Calculated distance to the site's neighbours, change in volume per atom and density of states near the Fermi level of point defects in crystals that contain barium

For 15 point defects in crystals that contain barium, the following table gives the distance to the site's neighbours, change in volume per atom and density of states near the Fermi level as calculated with PBEsol in VASP 6.6.1.

| crystal | crystal structure | defect | mean distance to neighbours (Å) | change in volume (%) | DOS within 0.4 eV of the Fermi level (states/eV per atom) |
|---|---|---|---|---|---|
| BaCuO2 | Cmcm | 25% N | 1.82 | 1.579 | 0.456 |
| Ba2CoWO6 | Fm-3m | 16.7% N | 1.85 | −2.046 | 0.392 |
| Ba2LaCu3O7 | Pmmm | 7.14% N | 1.89 | 0.650 | 0.387 |
| BaBiO3 | C2/m | 25% As | 1.89 | −6.165 | 0.020 |
| BaSrNb2O6 | P4/mmm | 16.7% N | 2.00 | 0.121 | 0.188 |
| BaNa2BrN | P4/mmm | 12.5% Cd | 2.08 | 0.333 | 0.173 |
| Ba2FeWO6 | Fm-3m | Ni-doped, cell of 40 atoms | 2.09 | −0.072 | 0.272 |
| Ba2TiNbO6 | P4/mmm | P-doped, cell of 40 atoms | 2.25 | 3.259 | 0.188 |
| BaFe2As2 | I4/mmm | 10% Co | 2.30 | −0.055 | 0.754 |
| Ba2NbFeO6 | P4/mmm | 4.17% Cl | 2.40 | 4.447 | 0.211 |
| BaPd2As2 | P4/mmm | 25% Sb | 2.74 | 4.180 | 0.500 |
| BaAg5 | P6/mmm | 3.33% Zn, −0.8% biaxial strain in the (0001) plane | 2.77 | −0.841 | 0.435 |
| Ba2ZrTaO6 | P4/mmm | K-doped, cell of 30 atoms | 2.95 | −0.735 | 0.156 |
| BaPtSi3 | I4mm | Sr-doped, cell of 25 atoms | 3.32 | −1.003 | 0.315 |
| Ba2Bi | I4/mmm | 25% Sn | 3.66 | 0.054 | 0.569 |

- Ba2Bi with 25% Sn has the largest distance to the site's neighbours in the table, 3.66 Å, and BaCuO2 with 25% N has the smallest, 1.82 Å.
- Across the table, the distance to the site's neighbours gives no clear indication of the density of states near the Fermi level.
- For the crystals that contain oxygen, 9 in number, the mean distance to the site's neighbours is 2.13 Å, while the remaining crystals average 2.81 Å.